# Crystals of two elements: mean nearest-neighbour distance and density

This table gives calculated values of the mean nearest-neighbour distance and density for 20 crystals of two elements. The calculations used LDA as implemented in SIESTA. Unlike the other columns, the mean atomic mass is not calculated but taken from the formula of each crystal.

```json
[
  {"crystal": "MgCl2 (CdI2 type)", "mean nearest-neighbour distance (Å)": 2.49, "mean atomic mass (u)": 32, "density (g/cm³)": 2.5},
  {"crystal": "Mg2C (antifluorite)", "mean nearest-neighbour distance (Å)": 2.34, "mean atomic mass (u)": 20, "density (g/cm³)": 2.5},
  {"crystal": "NbSe2 (P6_3/mmc)", "mean nearest-neighbour distance (Å)": 2.59, "mean atomic mass (u)": 84, "density (g/cm³)": 6.6},
  {"crystal": "NaIn (Fd-3m)", "mean nearest-neighbour distance (Å)": 3.11, "mean atomic mass (u)": 69, "density (g/cm³)": 4.9},
  {"crystal": "Zn3P2 (Pn-3m)", "mean nearest-neighbour distance (Å)": 2.40, "mean atomic mass (u)": 52, "density (g/cm³)": 5.0},
  {"crystal": "As2Se3 (R-3m)", "mean nearest-neighbour distance (Å)": 2.68, "mean atomic mass (u)": 77, "density (g/cm³)": 5.7},
  {"crystal": "AuPt7 (Fm-3m)", "mean nearest-neighbour distance (Å)": 2.76, "mean atomic mass (u)": 195, "density (g/cm³)": 21.8},
  {"crystal": "RhPb (P6/mmm)", "mean nearest-neighbour distance (Å)": 2.77, "mean atomic mass (u)": 155, "density (g/cm³)": 12.6},
  {"crystal": "NbO2 (rutile)", "mean nearest-neighbour distance (Å)": 2.00, "mean atomic mass (u)": 42, "density (g/cm³)": 6.0},
  {"crystal": "PbBi (R-3m)", "mean nearest-neighbour distance (Å)": 3.18, "mean atomic mass (u)": 208, "density (g/cm³)": 10.7},
  {"crystal": "Ta2O5 (Pmm2)", "mean nearest-neighbour distance (Å)": 1.92, "mean atomic mass (u)": 63, "density (g/cm³)": 8.7},
  {"crystal": "GaNi (CsCl type)", "mean nearest-neighbour distance (Å)": 2.47, "mean atomic mass (u)": 64, "density (g/cm³)": 9.2},
  {"crystal": "CaSi2 (P4_332)", "mean nearest-neighbour distance (Å)": 2.57, "mean atomic mass (u)": 32, "density (g/cm³)": 2.6},
  {"crystal": "ScAg4 (I4/m)", "mean nearest-neighbour distance (Å)": 2.85, "mean atomic mass (u)": 95, "density (g/cm³)": 9.5},
  {"crystal": "IrSi (CsCl type)", "mean nearest-neighbour distance (Å)": 2.57, "mean atomic mass (u)": 110, "density (g/cm³)": 14.0},
  {"crystal": "GaN (rock salt)", "mean nearest-neighbour distance (Å)": 2.10, "mean atomic mass (u)": 42, "density (g/cm³)": 7.5},
  {"crystal": "InI (Cmcm)", "mean nearest-neighbour distance (Å)": 3.19, "mean atomic mass (u)": 121, "density (g/cm³)": 6.0},
  {"crystal": "GeO2 (P6_222)", "mean nearest-neighbour distance (Å)": 1.74, "mean atomic mass (u)": 35, "density (g/cm³)": 3.6},
  {"crystal": "SiGe3 (P-3m1)", "mean nearest-neighbour distance (Å)": 2.40, "mean atomic mass (u)": 61, "density (g/cm³)": 4.7},
  {"crystal": "CaSi2 (I4_1/amd)", "mean nearest-neighbour distance (Å)": 2.53, "mean atomic mass (u)": 32, "density (g/cm³)": 2.7}
]
```

The mean nearest-neighbour distance ranges from 1.74 Å for GeO2 to 3.19 Å for InI. There is a tendency for a higher mean atomic mass to go with a larger mean nearest-neighbour distance. Ta2O5 and MgCl2 go against this tendency. The mean atomic mass of Ta2O5 is higher (63 u against 32 u), while its mean nearest-neighbour distance is smaller: 1.92 Å against 2.49 Å.